The band gaps given below for 8 crystals that contain oxygen were obtained from r2SCAN+D3(BJ) calculations performed with VASP. Structural relaxation had been carried out with PBEsol before the present calculations. The mean atomic mass is fixed by the chemical formula and is therefore not a result of the calculations.

| crystal | structure | mean atomic mass (u) | band gap (eV) |
|---|---|---|---|
| KSbO3 | Pnma | 41.8 | 0.25 |
| SnO2 | P6_422 | 50.2 | 2.62 |
| Al2O3 | C2/m | 20.4 | 5.47 |
| SiO2 | C222_1 | 20.0 | 6.17 |
| Si2CO6 | C222 | 18.2 | 6.59 |
| Li2CdSiO4 | Pmn2_1 | 27.3 | 3.55 |
| KCd2BO3F2 | R32 | 40.1 | 2.65 |
| Mg3ZnO4 | R-3m | 25.3 | 4.06 |

The band gap ranges from 0.25 eV for KSbO3 to 6.59 eV for Si2CO6. In most cases, a crystal whose band gap is larger has a mean atomic mass that is lower. SnO2 and KSbO3 depart from this trend: SnO2 has the larger band gap (2.62 eV against 0.25 eV), yet its mean atomic mass is higher (50.2 u against 41.8 u). The mean band gap is 5.44 eV for the 3 crystals that contain silicon and 3.01 eV for those that do not.